Films with (001) faces: work function and density of states near the Fermi level

For 12 films with (001) faces I calculated work function and density of states near the Fermi level with revPBE. The runs were done in SIESTA, and the results are in the table. The input structures are PBE-relaxed.

\begin{tabular}{lrrrr}
\hline
crystal & crystal structure & film & work function (eV) & DOS within 0.2 eV of the Fermi level (states/eV per atom) \\
\hline
HfN(001) & rock salt & 11.3 Å & 1.9 & 0.292 \\
Fe4Ni(001) & I4/mmm & 7.1 Å & 3.1 & 1.296 \\
ZrNi(001) & Cmcm & 8.1 Å & 3.1 & 0.944 \\
Mo2C(001) & Pbcn & 10.4 Å & 3.1 & 0.737 \\
LuBi(001) & rock salt & 12.4 Å & 3.8 & 0.135 \\
Mn2AlSb(001) & P2\_1 & 14.8 Å & 3.8 & 0.650 \\
Ta2WSi6(001) & – & 13 Å, Ta at the surface & 3.9 & 0.571 \\
Co(001) & fcc & 7.0 Å & 4.0 & 1.211 \\
VO2(001) & C2/m & 6.2 Å & 4.1 & 0.332 \\
Mn3CrB4(001) & – & 8 Å, Cr at the surface & 4.2 & 0.667 \\
HfNi4As2(001) & P4\_2/mnm & 7.5 Å & 4.3 & 0.850 \\
Mn3FeB4(001) & – & 8 Å, Fe at the surface & 4.4 & 0.620 \\
\hline
\end{tabular}

Work function and density of states near the Fermi level show no clear relation in this table. For the 3 entries that contain nickel, the average density of states near the Fermi level comes to 1.030 states/eV per atom, and for the remainder to 0.579 states/eV per atom.